## Point defects in crystals that contain silicon: maximum gap near the Fermi level and maximum atomic spin moment

For 14 point defects in crystals that contain silicon, I calculated the maximum gap near the Fermi level and maximum atomic spin moment with HSE06, using the unnamed code. The values are collected below.

```json
[
  {"crystal": "MgSiN2", "crystal structure": "Pna2_1", "defect": "Mn-doped, cell of 32 atoms", "max. gap near the Fermi level (eV)": 4.602, "max. spin moment of an atom (μB)": 4.225},
  {"crystal": "CdSiP2", "crystal structure": "I-42d", "defect": "Ti-doped, cell of 40 atoms", "max. gap near the Fermi level (eV)": 1.363, "max. spin moment of an atom (μB)": 1.446},
  {"crystal": "HfSiO4", "crystal structure": "I4_1/amd", "defect": "25% V", "max. gap near the Fermi level (eV)": 3.194, "max. spin moment of an atom (μB)": 0.978},
  {"crystal": "Mg2SiO4", "crystal structure": "P-3m1", "defect": "12.5% In", "max. gap near the Fermi level (eV)": 3.797, "max. spin moment of an atom (μB)": 0.844},
  {"crystal": "In2Si2O7", "crystal structure": "C2/m", "defect": "B-doped, cell of 44 atoms", "max. gap near the Fermi level (eV)": 2.435, "max. spin moment of an atom (μB)": 0.652},
  {"crystal": "Si3N4", "crystal structure": "P31c", "defect": "Li-doped, cell of 56 atoms", "max. gap near the Fermi level (eV)": 4.066, "max. spin moment of an atom (μB)": 0.582},
  {"crystal": "MgSiO3", "crystal structure": "Pnma", "defect": "As-doped, cell of 40 atoms", "max. gap near the Fermi level (eV)": 2.106, "max. spin moment of an atom (μB)": 0.344},
  {"crystal": "ZrSiO4", "crystal structure": "I4_1/amd", "defect": "As-doped, cell of 48 atoms", "max. gap near the Fermi level (eV)": 2.109, "max. spin moment of an atom (μB)": 0.335},
  {"crystal": "MgCu2SiSe4", "crystal structure": "Pmn2_1", "defect": "Cl-doped, cell of 32 atoms", "max. gap near the Fermi level (eV)": 1.182, "max. spin moment of an atom (μB)": 0.289},
  {"crystal": "ZnAg2SiS4", "crystal structure": "Pc", "defect": "In-doped, cell of 32 atoms", "max. gap near the Fermi level (eV)": 1.534, "max. spin moment of an atom (μB)": 0.245},
  {"crystal": "Bi2SiO5", "crystal structure": "Cmc2_1", "defect": "Ga-doped, cell of 32 atoms", "max. gap near the Fermi level (eV)": 2.810, "max. spin moment of an atom (μB)": 0.200},
  {"crystal": "MgCu2SiS4", "crystal structure": "Pmn2_1", "defect": "Sb-doped, cell of 32 atoms", "max. gap near the Fermi level (eV)": 1.295, "max. spin moment of an atom (μB)": 0.174},
  {"crystal": "SiO2", "crystal structure": "I-42d", "defect": "12.5% Bi", "max. gap near the Fermi level (eV)": 3.979, "max. spin moment of an atom (μB)": 0.166},
  {"crystal": "SiS2", "crystal structure": "I-42d", "defect": "Ga-doped, cell of 24 atoms", "max. gap near the Fermi level (eV)": 4.064, "max. spin moment of an atom (μB)": 0.090}
]
```

In this set of crystals, the maximum gap near the Fermi level and the maximum atomic spin moment do not appear to be related in any clear way. Of the crystals listed, Mn-doped MgSiN2 has the largest maximum gap near the Fermi level, at 4.602 eV, while Cl-doped MgCu2SiSe4 has the smallest, at 1.182 eV.